**Maximum atomic spin moment and band gap for a set of crystals that contain manganese**

rVV10 calculations in VASP gave the maximum atomic spin moment and band gap listed here for 8 crystals that contain manganese. The column of mean atomic mass is taken from the formula alone. Whether every crystal here can be made is not shown by such calculations, and some exist only on paper.

```
crystal,structure,mean atomic mass (u),max. spin moment of an atom (μB),band gap (eV)
MnZnCl4,C2/m,43.7,4.4,1.61
MgMnBr2Cl2,C2/m,51.7,4.4,1.38
MnZnBr2Cl2,C2/m,58.5,4.4,1.41
MnH2O2,C2/m,17.8,4.5,0.71
MnPbCl6,Pmma,59.4,3.7,0.00
Mn2Pb2Te5,P-3m1,129.1,3.9,0.00
MnCoNiGe,F-43m,61.3,3.3,0.00
MnCl3,R3,40.3,4.2,0.29
```

The 5 crystals that contain chlorine average 0.94 eV in band gap, the others 0.24 eV. The maximum atomic spin moment mostly rises with the band gap: a larger band gap tends to come with a larger maximum atomic spin moment. Compare MnZnCl4 and MnH2O2: the band gap is 1.61 eV against 0.71 eV, so larger for MnZnCl4, but the maximum atomic spin moment of MnZnCl4, 4.4 μB, is smaller than the 4.5 μB of MnH2O2.